### Elastic constant C13, effective hole mass, Poisson's ratio and volume per atom across crystals that contain selenium

So we have 6 crystals that contain selenium. For each, the table shows the elastic constant C13, effective hole mass, Poisson's ratio and volume per atom, calculated with GFN1-xTB. The code was tblite 0.8.0.

```
crystal           C13 (GPa)  hole mass (mₑ)  Poisson's ratio  volume per atom (Å³)
W2Mo2SeS7 (P3m1)      12.93           0.796             0.28                  17.5
WSe2 (P6_3/mmc)       11.90           0.770             0.21                  18.8
W2Se3S (P-3m1)        11.59           0.726             0.22                  18.3
W2SeS3 (P3m1)         13.95           0.714             0.24                  17.4
WSeS (P6_3mc)         12.09           0.697             0.23                  17.8
WMoSe4 (P-6m2)         9.85           0.675             0.25                  19.3
```

The elastic constant C13 and the volume per atom mostly pull in opposite directions. The crystals with the higher elastic constant C13 tend to have the smaller volume per atom. Here's an exception. The elastic constant C13 of WSe2, 11.90 GPa, is higher than the 11.59 GPa of W2Se3S. Even so, the volume per atom of WSe2 is larger: 18.8 Å³, where W2Se3S has 18.3 Å³. The elastic constant C13 runs from 9.85 GPa for WMoSe4 up to 13.95 GPa for W2SeS3.